The table lists 6 crystals of space group P-3m1 that contain titanium with their density of states near the Fermi level and Fermi velocity, calculated with PBE in CP2K 2026.2. Before these calculations, the crystal structures had been relaxed with PBEsol. The mean atomic mass needs no calculation beyond the formula itself.

```json
[
  {"crystal": "ZrTi", "DOS within 0.2 eV of the Fermi level (states/eV per atom)": 1.03, "mean atomic mass (u)": 70, "mean Fermi velocity (×10⁵ m/s)": 2.52},
  {"crystal": "LiTiSe2", "DOS within 0.2 eV of the Fermi level (states/eV per atom)": 0.57, "mean atomic mass (u)": 53, "mean Fermi velocity (×10⁵ m/s)": 3.45},
  {"crystal": "LiTiS2", "DOS within 0.2 eV of the Fermi level (states/eV per atom)": 0.50, "mean atomic mass (u)": 30, "mean Fermi velocity (×10⁵ m/s)": 3.82},
  {"crystal": "LiTiTe2", "DOS within 0.2 eV of the Fermi level (states/eV per atom)": 0.45, "mean atomic mass (u)": 78, "mean Fermi velocity (×10⁵ m/s)": 2.92},
  {"crystal": "LiTiO2", "DOS within 0.2 eV of the Fermi level (states/eV per atom)": 0.35, "mean atomic mass (u)": 22, "mean Fermi velocity (×10⁵ m/s)": 4.38},
  {"crystal": "TiMoN2", "DOS within 0.2 eV of the Fermi level (states/eV per atom)": 0.27, "mean atomic mass (u)": 43, "mean Fermi velocity (×10⁵ m/s)": 3.71}
]
```

Crystals with a higher Fermi velocity mostly have a lower mean atomic mass. For LiTiTe2 and ZrTi, the Fermi velocity is 2.92 ×10⁵ m/s and 2.52 ×10⁵ m/s, and the mean atomic mass is 78 u and 70 u. Here the crystal with the higher Fermi velocity has the higher mean atomic mass, against the tendency. Of all entries, LiTiO2 has the highest Fermi velocity (4.38 ×10⁵ m/s) and ZrTi has the lowest (2.52 ×10⁵ m/s).